A table of mean nearest-neighbour distance and work function for films with (110) faces

Calculations with PBEsol in the unnamed plane-wave code provide the mean nearest-neighbour distance and work function of the 10 films with (110) faces gathered in the table below.

| crystal | crystal structure | film | mean nearest-neighbour distance (Å) | work function (eV) |
|---|---|---|---|---|
| Pt(110) | fcc | 4.2 Å | 2.636 | 5.442 |
| Zn2NiPt(110) | Pmmm | 6.4 Å | 2.504 | 5.023 |
| Al2CoIr(110) | Heusler | 8.3 Å | 2.480 | 5.022 |
| Al5GaPd6(110) | – | 10 Å, Ga at the surface | 2.526 | 4.712 |
| Ni2Cu5(110) | – | 9 Å, Ni at the surface | 2.408 | 4.676 |
| ScInPdPt(110) | F-43m | 6.9 Å | 2.724 | 4.239 |
| ZrRu(110) | CsCl type | 4.6 Å | 2.626 | 4.117 |
| Hf4CuAu(110) | – | 9 Å, Cu at the surface | 2.748 | 3.753 |
| Sc2PtIr(110) | P4/mmm | 4.5 Å | 2.641 | 3.738 |
| MgTi(110) | CsCl type | 9.4 Å | 2.753 | 3.648 |

The largest mean nearest-neighbour distance in the table belongs to MgTi(110) and the smallest to Ni2Cu5(110), the two values being 2.753 Å and 2.408 Å. A tendency can be seen between the two properties, in that a larger mean nearest-neighbour distance usually comes with a smaller work function. A departure from this tendency is seen for Pt(110) and Ni2Cu5(110). Of the two, Pt(110) has the larger mean nearest-neighbour distance, 2.636 Å compared with 2.408 Å, whereas its work function, 5.442 eV, is larger than the 4.676 eV of Ni2Cu5(110). Although the mean nearest-neighbour distance of Pt(110) (2.636 Å) is close to that of ZrRu(110) (2.626 Å), the two are clearly apart in work function, with 5.442 eV against 4.117 eV.